### Crystals of space group Cmm2 compared by mean nearest-neighbour distance, band gap and lattice parameter c

The table below lists the mean nearest-neighbour distance, band gap and lattice parameter c of 6 crystals of space group Cmm2, all calculated with rVV10 in the unnamed plane-wave code.

| crystal | mean nearest-neighbour distance (Å) | band gap (eV) | c (Å) |
|---|---|---|---|
| CdSn5S6 | 2.694 | 0.17 | 4.063 |
| CdSn5Se6 | 2.899 | 0.00 | 4.096 |
| Ba3Ti2SnO9 | 2.132 | 2.33 | 4.185 |
| Ba3HfTi2O9 | 2.132 | 2.19 | 4.200 |
| CdSn5O6 | 2.230 | 0.00 | 4.821 |
| AlGa4InN6 | 1.961 | 0.66 | 5.241 |

The lattice parameter c ranges from 4.063 Å for CdSn5S6 up to 5.241 Å for AlGa4InN6. On the whole, crystals with a larger lattice parameter c have a smaller mean nearest-neighbour distance, though not every pair follows this. CdSn5O6 goes against this: its lattice parameter c is larger than that of Ba3Ti2SnO9 (4.821 Å against 4.185 Å), yet its mean nearest-neighbour distance is larger (2.230 Å against 2.132 Å).